Crystals of space group I-4m2 that contain oxygen: elastic constant C13 and band gap

We calculated the elastic constant C13 and band gap of 9 crystals of space group I-4m2 that contain oxygen with PBE, using VASP. The results are given in the table.

```
crystal    C13 (GPa)  band gap (eV)
TiWO4           44.5          0.000
TaSi2BiO8      123.8          1.734
LaNbSi2O8      114.8          2.296
LaTi2TaO8      111.2          2.517
YNbSi2O8       125.6          2.626
LuTaO4         120.0          2.631
HfSi2SnO8      138.2          2.646
YTaSi2O8       129.4          3.336
ZrHfO4         136.3          4.037
```

In general, a larger band gap goes with a higher elastic constant C13, with some exceptions. An exception is LaTi2TaO8. Its band gap is larger than that of TaSi2BiO8 (2.517 eV against 1.734 eV), but its elastic constant C13 is lower: 111.2 GPa against 123.8 GPa. Of all entries, ZrHfO4 has the largest band gap (4.037 eV). TiWO4 has the smallest (0.000 eV). With PBE, calculated band gaps are usually smaller than measured values. These calculations do not show whether all of these crystals can be made. Some exist only on paper.